**Computed mean nearest-neighbour distance and Debye temperature for crystals of two elements**

These are calculated values, not measured ones: mean nearest-neighbour distance and Debye temperature for 8 crystals of two elements, computed with RPBE using SIESTA 5.4.2.

| crystal | structure | mean nearest-neighbour distance (Å) | elastic Debye temperature (K) |
|---|---|---|---|
| WO3 | ReO3 type | 1.921 | 591.26 |
| ZrC | zinc blende | 2.216 | 364.75 |
| SiO2 | P3_121 | 1.641 | 561.21 |
| MgTe | zinc blende | 2.856 | 200.38 |
| TiC | zinc blende | 2.061 | 470.40 |
| SiO2 | rutile | 1.784 | 1134.88 |
| SiO2 | P3_221 | 1.641 | 563.33 |
| HgTe | zinc blende | 2.879 | 134.52 |

There is a tendency for the mean nearest-neighbour distance to be smaller where the Debye temperature is higher. An exception to this is WO3 compared with SiO2 (P3_121). Its Debye temperature is higher (591.26 K against 561.21 K), and still its mean nearest-neighbour distance (1.921 Å) is larger than that of SiO2 (P3_121) (1.641 Å).